Crystals of space group Fm-3m: density of states near the Fermi level and degree of spin polarisation near the Fermi level

We report here the density of states near the Fermi level and degree of spin polarisation near the Fermi level of 12 crystals of space group Fm-3m, as calculated at the PBEsol level in VASP.

```
crystal     DOS within 0.2 eV of the Fermi level (states/eV per atom)  degree of spin polarisation (%)
SrHfRu2O6                                                         0.7                               50
Mg2TaFeO6                                                         0.3                               97
La2TiFeSe6                                                        0.6                               36
Ce2AlFeO6                                                         1.1                              100
La2AlFeSe6                                                        0.7                               68
La2CrNiO6                                                         0.6                              100
Na2MnAgF6                                                         0.2                              100
GaRu3                                                             0.9                               13
FeCu7                                                             0.9                               70
KVAg2F6                                                           0.8                               90
Sr2FeNiO6                                                         0.4                               53
Au7Mo                                                             0.6                               17
```

We find no evident correlation between the density of states near the Fermi level and the degree of spin polarisation near the Fermi level across these crystals.